For 13 crystals that contain molybdenum, we collect here the densities of states near the Fermi level as calculated with LDA using PySCF 2.15.1. The geometries were taken from an earlier relaxation carried out with PBE+D3(BJ). The mean atomic mass is included for reference. It follows from the formula and is not an outcome of the calculations.

```
crystal     structure  mean atomic mass (u)  DOS within 0.2 eV of the Fermi level (states/eV per atom)
TaMoSe2S2        P3m1                 83.16                                                      0.427
MoSnTe2Se2      P-6m2                104.63                                                      0.307
ReMoS4          P-6m2                 68.40                                                      0.540
TaMoSe2S2       P-6m2                 83.16                                                      0.428
WMoP2Br2        P-6m2                 83.59                                                      0.892
ReMoSe2S2          Cm                 84.04                                                      0.409
TaMoSe2S2          Cm                 83.16                                                      0.480
ReMoSeS3         P3m1                 76.22                                                      0.384
NbMoSeS3         P3m1                 60.67                                                      0.447
ReMoTe2S2        P3m1                100.25                                                      0.412
NbMoS4          P-6m2                 52.85                                                      0.428
MoSnSeS3         P3m1                 64.97                                                      0.297
TaMoTe2S2       P-6m2                 99.37                                                      0.561
```

Within this table, the density of states near the Fermi level and the mean atomic mass show no clear relation to each other. With a density of states near the Fermi level of 0.427 states/eV per atom for TaMoSe2S2 (P3m1) and 0.428 states/eV per atom for NbMoS4, the two are almost alike in this respect, but their mean atomic mass is quite different: 83.16 u against 52.85 u. Splitting the table helps here: the 8 crystals that contain selenium average 0.397 states/eV per atom in density of states near the Fermi level, the remaining ones 0.567 states/eV per atom.